**On the band gaps of crystals of two elements**

This table collects calculated values of band gaps for 14 crystals of two elements. The calculations used B3LYP as implemented in the unnamed code. The formula alone fixes the mean atomic mass listed in the table.

| crystal | mean atomic mass (u) | band gap (eV) |
|---|---|---|
| TlI (CsCl type) | 165.64 | 2.8 |
| ZnTe (zinc blende) | 96.49 | 2.5 |
| GaSb (zinc blende) | 95.74 | 0.5 |
| LaN (rock salt) | 76.46 | 1.3 |
| AlSb (zinc blende) | 74.37 | 2.4 |
| Rb2S (antifluorite) | 67.67 | 3.4 |
| InN (wurtzite) | 64.41 | 1.0 |
| InN (zinc blende) | 64.41 | 0.7 |
| TeO2 (P2_12_12_1) | 53.20 | 4.5 |
| YN (zinc blende) | 51.46 | 3.8 |
| K2S (antifluorite) | 36.75 | 3.6 |
| ZnF2 (rutile) | 34.46 | 6.3 |
| NiF2 (rutile) | 32.23 | 5.2 |
| Na2S (antifluorite) | 26.01 | 3.9 |

As a rule, a larger band gap goes with a lower mean atomic mass, though the rule need not hold for every pair. One exception is TlI. Its band gap of 2.8 eV exceeds the 0.7 eV of InN (zinc blende), but its mean atomic mass (165.64 u) is higher than that of InN (zinc blende) (64.41 u). The comparison of ZnTe and InN (wurtzite) likewise runs against the tendency. ZnTe has a band gap of 2.5 eV, which is larger than the 1.0 eV of InN (wurtzite). Its mean atomic mass of 96.49 u is nevertheless higher than the 64.41 u of InN (wurtzite).